Volume per atom, Fermi velocity, density and density of states near the Fermi level of crystals of space group I4/mmm

Here are 7 crystals of space group I4/mmm with their volume per atom, Fermi velocity, density and density of states near the Fermi level. Every value comes from an r2SCAN calculation in the unnamed plane-wave code.

| crystal | volume per atom (Å³) | mean Fermi velocity (×10⁵ m/s) | density (g/cm³) | DOS within 0.2 eV of the Fermi level (states/eV per atom) |
|---|---|---|---|---|
| Ti3Ag | 16.9 | 2.09 | 6.159 | 1.37 |
| ThCo2 | 17.1 | 3.45 | 11.314 | 0.89 |
| CsN2 | 25.8 | 3.71 | 3.447 | 0.65 |
| PaC2 | 13.3 | 3.95 | 10.585 | 0.76 |
| Ta2CuIr | 15.3 | 4.57 | 16.765 | 0.72 |
| HfH2 | 8.6 | 5.14 | 11.597 | 0.17 |
| LuAu2 | 19.8 | 7.55 | 15.905 | 0.31 |

Sort by density and the Fermi velocity mostly climbs along, though a few crystals step out of line. Ti3Ag breaks this: its density is higher than that of CsN2, 6.159 g/cm³ against 3.447 g/cm³, yet its Fermi velocity is lower, 2.09 ×10⁵ m/s against 3.71 ×10⁵ m/s. The highest density belongs to Ta2CuIr, at 16.765 g/cm³, and the lowest density to CsN2, at 3.447 g/cm³.